# Substitution energy and maximum atomic spin moment across iron-doped crystals

The table below covers 12 iron-doped crystals and gives the substitution energy and maximum atomic spin moment of each. PBE+D3(BJ) calculations in GPAW supply every value.

```
crystal    crystal structure                                                                defect  substitution energy (eV)  max. spin moment of an atom (μB)
WMo3Se8                 Pmm2                                            Fe-doped, cell of 24 atoms                       2.3                             1.892
VW2MoS8                 Pmm2                                            Fe-doped, cell of 24 atoms                       2.6                             1.339
TiNbMo2S8               P3m1                                            Fe-doped, cell of 36 atoms                       2.8                             1.171
WMoSe4                 P-6m2  Fe-doped, −1.6% biaxial strain in the (0001) plane, cell of 24 atoms                       2.3                             1.877
Al2SeS                 P-6m2                                            Fe-doped, cell of 32 atoms                       2.1                             2.681
WMo3S8                  Pmm2                                            Fe-doped, cell of 24 atoms                       2.8                             1.767
Mo2Se3S                 P3m1                                            Fe-doped, cell of 24 atoms                       2.3                             1.859
Ga4Se3S                 P3m1                                            Fe-doped, cell of 48 atoms                       1.6                             2.670
WMo2S6                    Cm                                            Fe-doped, cell of 27 atoms                       3.1                             1.080
MoS2                P6_3/mmc                                            Fe-doped, cell of 24 atoms                       2.8                             1.776
ZrNbMo2S8               P3m1                                            Fe-doped, cell of 36 atoms                       2.8                             1.256
WMoS4                  P-6m2                                            Fe-doped, cell of 24 atoms                       2.8                             1.772
```

As a rule, though not without exceptions, the maximum atomic spin moment is smaller where the substitution energy is higher. The tendency does not hold for Fe-doped MoS2 and Fe-doped VW2MoS8. Although Fe-doped MoS2 has a higher substitution energy (2.8 eV, against 2.6 eV for Fe-doped VW2MoS8), its maximum atomic spin moment of 1.776 μB is larger than the 1.339 μB of Fe-doped VW2MoS8. Fe-doped WMo2S6 shows the smallest maximum atomic spin moment (1.080 μB), while Fe-doped Al2SeS shows the largest (2.681 μB).

The data set treats every defect as neutral and takes the pure elements as the source and sink of exchanged atoms.